## Calculated density of states near the Fermi level and Fermi velocity for crystals that contain titanium

The table contains 9 crystals that contain titanium together with their density of states near the Fermi level and Fermi velocity, which were calculated with PBE in FLEUR. The mean atomic mass in the table was not a result of the calculations but followed directly from the formula of each crystal.

```
crystal           DOS within 0.2 eV of the Fermi level (states/eV per atom)  mean atomic mass (u)  mean Fermi velocity (×10⁵ m/s)
TiCu2Ag (F-43m)                                                       0.864                  70.7                             3.1
TiCu (CsCl type)                                                      0.796                  55.7                             3.0
TiMoC (R3m)                                                           0.737                  51.9                             2.6
Ti2Ag (I4/mmm)                                                        0.722                  67.9                             3.3
TiNi (P2_1/m)                                                         0.711                  53.3                             2.0
TiC2 (P6/mmm)                                                         0.343                  24.0                             4.7
Ti2CN (P4/mmm)                                                        0.320                  30.4                             5.9
TiMoN2 (P-3m1)                                                        0.295                  43.0                             3.6
TiSnN2 (R-3m)                                                         0.173                  48.6                             3.0
```

Of all the crystals in the table, TiCu2Ag had the highest density of states near the Fermi level (0.864 states/eV per atom), and TiSnN2 had the lowest density of states near the Fermi level (0.173 states/eV per atom). When the crystals were compared, those with a higher density of states near the Fermi level mostly also had a higher mean atomic mass. An exception to this was TiC2: its density of states near the Fermi level (0.343 states/eV per atom) was higher than that of TiSnN2 (0.173 states/eV per atom), but its mean atomic mass (24.0 u) was lower than that of TiSnN2 (48.6 u).